Volume per atom, minimum direct gap and density across crystals that contain cadmium

The table lists volume per atom, minimum direct gap and density for 17 crystals that contain cadmium, all computed with PBE in SIESTA.

| crystal | volume per atom (Å³) | minimum direct gap (eV) | density (g/cm³) |
|---|---|---|---|
| CdPb2Te3 (P-3m1) | 33.5 | 0.889 | 7.52 |
| Ga2CdO4 (spinel) | 12.1 | 1.636 | 6.20 |
| Cd3HgTe4 (R3m) | 37.0 | 0.195 | 5.88 |
| Mg2ZnCdO4 (P4/mmm) | 11.1 | 2.000 | 5.41 |
| ZnCdSnO3 (Pmm2) | 17.7 | 0.941 | 5.38 |
| MgCd2SnO4 (Pmm2) | 16.7 | 1.723 | 5.36 |
| Ga2CdTe4 (I-4) | 33.9 | 1.002 | 5.33 |
| CdSn2S3 (P-3m1) | 23.8 | 0.295 | 5.19 |
| Cd2SeS (P3m1) | 27.5 | 0.811 | 5.07 |
| Cd4SeS3 (Pm) | 26.5 | 1.026 | 4.89 |
| Sc2CdO4 (spinel) | 13.4 | 2.743 | 4.71 |
| MgCdSnO3 (Pmm2) | 18.0 | 1.124 | 4.67 |
| MgCdS2 (P4/mmm) | 19.8 | 1.333 | 4.22 |
| MgCdC2O6 (R-3) | 10.8 | 4.327 | 3.96 |
| MgCdSeS (P3m1) | 26.8 | 1.711 | 3.84 |
| Mg2Cd2SeS3 (P3m1) | 25.9 | 1.279 | 3.59 |
| MgCdS2 (R3m) | 24.9 | 1.941 | 3.35 |

The largest volume per atom belongs to Cd3HgTe4 (37.0 Å³) and the smallest to MgCdC2O6 (10.8 Å³). Where the volume per atom is larger, the minimum direct gap is mostly smaller.

An exception: MgCdSeS has a larger volume per atom than ZnCdSnO3 (26.8 Å³, 17.7 Å³), and still its minimum direct gap is larger (1.711 eV, 0.941 eV). Averaged over the 3 crystals that contain tellurium, the volume per atom is 34.8 Å³, against 19.6 Å³ for the rest.